# Electron affinity and band gap of films that contain rubidium

For this table I ran VASP with PBE on 7 films that contain rubidium and took their electron affinity and band gap from the output. The atomic positions and cells were taken from a prior PBEsol relaxation.

| crystal | crystal structure | film | electron affinity (eV) | band gap (eV) |
|---|---|---|---|---|
| RbBSe3(010) | P2_1/c | 12.3 Å | 2.0 | 1.722 |
| RbNaLi2O2(100) | Pmn2_1 | 3.4 Å | 1.3 | 1.492 |
| RbGeCl3(100) | P2_1/m | 21.9 Å | 2.1 | 3.723 |
| RbAuTe(001) | Pmma | 14.4 Å | 2.5 | 1.000 |
| Rb2Se3(110) | Cmc2_1 | 18.7 Å | 3.1 | 0.850 |
| RbHfAgTe3(010) | P2_1/m | 4.2 Å | 3.7 | 1.457 |
| CsRbO2(100) | Imm2 | 4.2 Å | 1.0 | 0.959 |

I can't find any clear relation between band gap and electron affinity in this table. The spread in band gap is set by RbGeCl3(100), at 3.723 eV, and Rb2Se3(110), at 0.850 eV.